Point defects in crystals that contain phosphorus: calculated change in volume per atom and substitution energy

This table collects calculated change in volume per atom and substitution energy for 16 point defects in crystals that contain phosphorus, obtained with PBE in the unnamed plane-wave code.

<table>
<tr><th>crystal</th><th>crystal structure</th><th>defect</th><th>change in volume (%)</th><th>substitution energy (eV)</th></tr>
<tr><td>Ga2InAs2P</td><td>P3m1</td><td>Pb-doped, cell of 24 atoms</td><td>1.939</td><td>1.24</td></tr>
<tr><td>NbCrW2P2</td><td>P4mm</td><td>Ti-doped, cell of 24 atoms</td><td>-0.442</td><td>-0.42</td></tr>
<tr><td>AlTlAsP</td><td>R3m</td><td>Cd-doped, cell of 32 atoms</td><td>-1.139</td><td>-0.38</td></tr>
<tr><td>AlInP2</td><td>P-4m2</td><td>Mg-doped, cell of 32 atoms</td><td>1.102</td><td>0.93</td></tr>
<tr><td>AlGaPN</td><td>R3m</td><td>Ge-doped, cell of 28 atoms</td><td>2.147</td><td>1.09</td></tr>
<tr><td>CoWP</td><td>Pnma</td><td>Ni-doped, cell of 24 atoms</td><td>0.250</td><td>0.39</td></tr>
<tr><td>BP</td><td>I-4m2</td><td>Si-doped, +1.5% biaxial strain in the (001) plane, cell of 32 atoms</td><td>1.308</td><td>2.10</td></tr>
<tr><td>Nb6AsP5</td><td>C2</td><td>Ti-doped, cell of 60 atoms</td><td>-0.149</td><td>-0.19</td></tr>
<tr><td>Al2P3H3O9</td><td>P6_3/m</td><td>F-doped, cell of 34 atoms</td><td>2.300</td><td>1.96</td></tr>
<tr><td>Al2AsP</td><td>Cm</td><td>Ge-doped, cell of 48 atoms</td><td>0.235</td><td>2.00</td></tr>
<tr><td>Ba3P4</td><td>Fdd2</td><td>Y-doped, cell of 28 atoms</td><td>-3.147</td><td>0.48</td></tr>
<tr><td>Nb4AsP3</td><td>Cc</td><td>Se-doped, cell of 32 atoms</td><td>0.636</td><td>0.56</td></tr>
<tr><td>Sc8P3I3</td><td>C2/m</td><td>Te-doped, cell of 28 atoms</td><td>-0.094</td><td>-1.09</td></tr>
<tr><td>TiZn3AgP4</td><td>P-43m</td><td>S-doped, cell of 36 atoms</td><td>0.074</td><td>-1.55</td></tr>
<tr><td>GaInAsP</td><td>I2_12_12_1</td><td>Se-doped, cell of 32 atoms</td><td>1.343</td><td>0.16</td></tr>
<tr><td>AlGa2As2P</td><td>P3m1</td><td>Sn-doped, cell of 24 atoms</td><td>2.168</td><td>1.60</td></tr>
</table>

Among these crystals, the substitution energy is highest for Si-doped BP (2.10 eV) and lowest for S-doped TiZn3AgP4 (-1.55 eV). As a tendency, the change in volume per atom increases with the substitution energy. The tendency does not hold for Ge-doped Al2AsP and Se-doped GaInAsP. Although Ge-doped Al2AsP has a higher substitution energy, 2.00 eV against 0.16 eV, its change in volume per atom of 0.235 % is smaller than the 1.343 % of Se-doped GaInAsP. For the 6 crystals that contain aluminium, the mean substitution energy is 1.20 eV, against 0.17 eV for the rest.

The defects are neutral. For their energies, atoms are taken from or given to the pure elements.